The table lists 7 crystals of space group Pmm2 that contain selenium with their effective electron mass, density, band gap and mean nearest-neighbour distance, calculated with rev-vdW-DF2 in VASP 6.6.1.

| crystal | electron mass (mₑ) | density (g/cm³) | band gap (eV) | mean nearest-neighbour distance (Å) |
|---|---|---|---|---|
| W2Te3Se | 0.48 | 9.44 | 0.70 | 2.672 |
| W3MoTe6Se2 | 0.53 | 8.95 | 0.71 | 2.670 |
| WMoTe3Se | 0.55 | 8.46 | 0.67 | 2.669 |
| WMo3Te6Se2 | 0.61 | 7.97 | 0.66 | 2.668 |
| Mo2Te3Se | 0.57 | 7.48 | 0.65 | 2.666 |
| W3MoTe2Se6 | 0.65 | 8.72 | 0.80 | 2.576 |
| NbReW2Se8 | 0.62 | 8.53 | 0.66 | 2.543 |

Comparing any two crystals, the one with the higher density usually has the larger band gap too. The tendency does not hold for W2Te3Se and W3MoTe2Se6. Although W2Te3Se has the higher density, 9.44 g/cm³ compared with 8.72 g/cm³, its band gap of 0.70 eV is smaller than the 0.80 eV of W3MoTe2Se6. Of all entries, W3MoTe2Se6 has the largest band gap (0.80 eV) and Mo2Te3Se has the smallest (0.65 eV).